The table below gives the surface energy and mean nearest-neighbour distance of 14 films that contain titanium. I calculated all values with SevenNet-0 in SevenNet.

\begin{tabular}{lrrrr}
\hline
crystal & crystal structure & film & surface energy (J/m²) & mean nearest-neighbour distance (Å) \\
\hline
TiAs(11-20) & P6\_3/mmc & 3.7 Å & 0.88 & 2.5782 \\
Ti3Nb3Bi2(10-10) & R32 & 8.7 Å & 1.28 & 2.7109 \\
TiCo(110) & CsCl type & 4.2 Å & 1.45 & 2.4107 \\
ZrTiSi4(110) & C2/m & 10.5 Å & 1.63 & 2.5128 \\
TiGe2(010) & Fddd & 10.7 Å & 0.79 & 2.6439 \\
TiNiSi(001) & Pnma & 14.1 Å & 2.03 & 2.3920 \\
Ti2AlO5(001) & Cmcm & 19.3 Å & 0.86 & 1.8754 \\
TiO2(001) & I4\_1/amd & 9.7 Å & 1.03 & 1.9511 \\
Sr2HfTiO6(100) & I4/m & 8.4 Å & 1.04 & 2.0597 \\
ZrTiO4(100) & Pmma & 7.8 Å & 0.64 & 1.9453 \\
TiS(11-20) & WC type & 11.4 Å & 1.04 & 2.4362 \\
TiSiGe(110) & F222 & 6.3 Å & 1.14 & 2.4604 \\
TiSi(110) & rock salt & 9.0 Å & 1.72 & 2.5307 \\
TiNb3N4(11-20) & P-6m2 & 4.4 Å & 2.21 & 2.0620 \\
\hline
\end{tabular}

- TiNb3N4(11-20) has the highest surface energy in the table, at 2.21 J/m², while ZrTiO4(100) has the lowest, at 0.64 J/m².
- I find no clear connection between the surface energy and the mean nearest-neighbour distance of these crystals.
- A similar surface energy need not mean a similar mean nearest-neighbour distance. TiO2(001) and TiS(11-20) have surface energies of 1.03 J/m² and 1.04 J/m², but mean nearest-neighbour distances of 1.9511 Å and 2.4362 Å.
- Crystals that contain oxygen, of which there are 4, average 0.89 J/m² in surface energy, while the others average 1.42 J/m².